Layer spacing, mean nearest-neighbour distance and band gap of sheets that contain bismuth

For 12 sheets that contain bismuth, we calculated layer spacing, mean nearest-neighbour distance and band gap with PBE+D3(BJ) in GPAW. The results are in the table.

| crystal | form | layer spacing (Å) | mean nearest-neighbour distance (Å) | band gap (eV) |
|---|---|---|---|---|
| BiTeI | 3 layers | 6.8655 | 3.1148 | 0.84 |
| BiTeCl | 4 layers | 6.2479 | 2.9700 | 0.00 |
| Bi2Se3 | turned 180°, Se over Bi | 9.6566 | 2.8991 | 0.54 |
| Bi2I5Br | 2 layers | 6.9050 | 3.0224 | 2.35 |
| BiAsTeSe2 | parallel, Te over Se | 10.4568 | 2.8288 | 0.43 |
| InBiPBr | turned 180°, Bi over P | 8.0008 | 2.8360 | 0.00 |
| Bi5SbTe9 | 2 layers | 10.1466 | 3.0632 | 0.51 |
| YBiSe2S | 3 layers | 9.4185 | 2.7839 | 0.00 |
| Sc2BiSbTe2Se4 | 2 layers | 9.7103 | 2.7971 | 0.00 |
| NaBiAsBr | 3 layers | 7.5981 | 2.7766 | 0.00 |
| MnBi2Te4 | turned 180°, Te over Te | 14.6080 | 2.9616 | 0.47 |
| BiSbTe2S | turned 180°, Te over S | 9.8844 | 2.9583 | 0.53 |

In most cases, the crystal with the larger mean nearest-neighbour distance also has the larger band gap. BiTeCl and Bi2Se3 break the trend. With 2.9700 Å, the mean nearest-neighbour distance of BiTeCl is larger than the 2.8991 Å of Bi2Se3. The band gap of BiTeCl is smaller, though: 0.00 eV against 0.54 eV.